Computed formation energy and mean nearest-neighbour distance of crystals of space group I4mm

Calculations with CP2K at the LDA level supply the formation energy and mean nearest-neighbour distance of the 14 crystals of space group I4mm assembled in the table.

| crystal | formation energy (eV/atom) | mean nearest-neighbour distance (Å) |
|---|---|---|
| LaScZnO4 | -2.820 | 1.9591 |
| YScGaN3 | -1.511 | 2.1140 |
| ZrTiAl6 | -0.485 | 2.7385 |
| SnPb4Te2S3 | -0.425 | 2.8631 |
| Sn3PbO4 | -1.360 | 2.2106 |
| GaMoAs | -0.268 | 2.6323 |
| Ge4SnTe2S3 | -0.203 | 2.5873 |
| MoSiGe | -0.324 | 2.5975 |
| YScInN3 | -1.474 | 2.2377 |
| YScAlN3 | -1.830 | 2.0435 |
| Mg3PbO4 | -2.019 | 2.0215 |
| Cd4SnTe2S3 | -0.405 | 2.6921 |
| YScBN3 | -1.069 | 1.6568 |
| LaGa3Cu | -0.592 | 2.5416 |

On the whole, the formation energy and the mean nearest-neighbour distance rise together: where the formation energy is higher, the mean nearest-neighbour distance is usually larger too. One pair that goes against it is Ge4SnTe2S3 and ZrTiAl6. Although Ge4SnTe2S3 has the higher formation energy, -0.203 eV/atom compared with -0.485 eV/atom, its mean nearest-neighbour distance of 2.5873 Å is smaller than the 2.7385 Å of ZrTiAl6.

The formation energy spans the range from -2.820 eV/atom for LaScZnO4 to -0.203 eV/atom for Ge4SnTe2S3. A mean formation energy of -2.066 eV/atom is found for the 3 crystals that contain oxygen, whereas the others reach an average of -0.781 eV/atom. In the sequence YScBN3 -1.069 eV/atom, YScAlN3 -1.830 eV/atom, YScGaN3 -1.511 eV/atom, YScInN3 -1.474 eV/atom, which differs only in one element taken from successive rows of a group, the formation energy goes up at some steps and down at others.